## Data on distance to the site's neighbours and change in volume per atom for point defects in crystals that contain tungsten

This table gives the distance to the site's neighbours and change in volume per atom of 8 point defects in crystals that contain tungsten. Every value was computed with PET-OMAD-S+D3(BJ) using UPET.

| crystal | crystal structure | defect | mean distance to neighbours (Å) | change in volume (%) |
|---|---|---|---|---|
| W4Se5S3 | P3m1 | Br-doped, cell of 36 atoms | 2.5821 | 0.864 |
| W4Te3Se5 | Cm | Sb-doped, cell of 24 atoms | 2.7280 | 0.927 |
| WMo3S8 | Pmm2 | I-doped, cell of 24 atoms | 2.7082 | 3.663 |
| WMoSe2S2 | P-6m2 | As-doped, cell of 24 atoms | 2.5485 | 0.500 |
| W2TeSe3 | P3m1 | 8.33% Sb | 2.7183 | 1.181 |
| WMoS4 | P-6m2 | 25% Sc, −0.5% biaxial strain in the (0001) plane | 2.4446 | -0.176 |
| WSeS | P3m1 | 8.33% As | 2.5485 | -0.282 |
| WMoTe2Se2 | P3m1 | Sb-doped, cell of 24 atoms | 2.7134 | 0.958 |

In general, a larger distance to the site's neighbours goes with a larger change in volume per atom in this table. Sb-doped W4Te3Se5 and I-doped WMo3S8 run against this tendency: Sb-doped W4Te3Se5 has the larger distance to the site's neighbours of the two (2.7280 Å against 2.7082 Å), yet its change in volume per atom is smaller (0.927 % against 3.663 %). I-doped WMo3S8 and W2TeSe3 with 8.33% Sb have nearly the same distance to the site's neighbours (2.7082 Å and 2.7183 Å) but clearly different change in volume per atom: 3.663 % against 1.181 %.